# Outward shift of the neighbours and defect formation energy for a set of point defects in crystals that contain germanium

This table lists 20 point defects in crystals that contain germanium with their outward shift of the neighbours and defect formation energy. All values were calculated with MACE-MPA-0 in MACE 0.3.16.

| crystal | crystal structure | defect | mean outward shift of neighbours (Å) | defect formation energy (eV) |
|---|---|---|---|---|
| La3CuGeSe7 | P6_3 | Cu-on-Se antisite (site 1 of 3), cell of 24 atoms | -0.433 | 2.6 |
| Ge5Sn | P2/m | Sn vacancy, cell of 23 atoms | -0.402 | 1.8 |
| Si3Ge5 | P-42m | Si vacancy (site 1 of 2), −1% biaxial strain in the (001) plane, cell of 31 atoms | -0.292 | 1.9 |
| Si5Ge3 | P3m1 | Ge vacancy (site 1 of 3), cell of 31 atoms | -0.273 | 2.2 |
| Si4Ge3Sn | P3m1 | Si vacancy (next to 4 Ge), cell of 31 atoms | -0.246 | 1.9 |
| Si5Ge5Sn2 | P3m1 | Ge vacancy (site 5 of 5), cell of 35 atoms | -0.113 | 2.6 |
| GeSnO4 | Pnc2 | Ge-on-Sn antisite, cell of 24 atoms | -0.104 | 0.4 |
| Si3Ge2SnN8 | C2 | Si-on-Ge antisite, cell of 28 atoms | -0.098 | -2.2 |
| MgGa2GeN4 | Pmm2 | Ge-on-Ga antisite, cell of 32 atoms | -0.065 | 1.1 |
| SiGe3 | P2_1/m | Si-on-Ge antisite (site 1 of 3), +2% biaxial strain in the (001) plane, cell of 32 atoms | -0.045 | 0.1 |
| Ti2SiGe | Pmmm | Si vacancy, cell of 31 atoms | -0.036 | 1.6 |
| Co4Si3Ge | R3 | Ge-on-Si antisite, cell of 32 atoms | 0.027 | 0.9 |
| Si5Ge2 | R3m | Ge-on-Si antisite (site 2 of 10), cell of 42 atoms | 0.032 | 0.1 |
| GeTe | R3m | Ge vacancy, cell of 31 atoms | 0.042 | 0.0 |
| Si3GeO8 | Immm | Si vacancy (site 1 of 2), cell of 35 atoms | 0.115 | 13.2 |
| SiGe3Sn2 | P3m1 | Sn-on-Si antisite (next to 4 Sn), cell of 36 atoms | 0.177 | 0.1 |
| Si2GeN4 | I-42d | Si vacancy, cell of 27 atoms | 0.186 | 9.9 |
| Si3Ge3N8 | C2 | Si vacancy (site 1 of 2), cell of 27 atoms | 0.196 | 9.3 |
| HfGe2SnO8 | I-4 | Hf-on-Ge antisite (site 1 of 2), cell of 24 atoms | 0.210 | -5.3 |
| CdCu2GeSe4 | I-42m | Ge-on-Cu antisite, cell of 32 atoms | 0.282 | 1.2 |

The largest outward shift of the neighbours in the table belongs to the Ge-on-Cu antisite in CdCu2GeSe4, at 0.282 Å, and the smallest to the Cu-on-Se antisite in La3CuGeSe7, at -0.433 Å. In this table, outward shift of the neighbours and defect formation energy show no clear relation. All defects are taken as neutral. Their energies refer to exchange of atoms with the pure elements.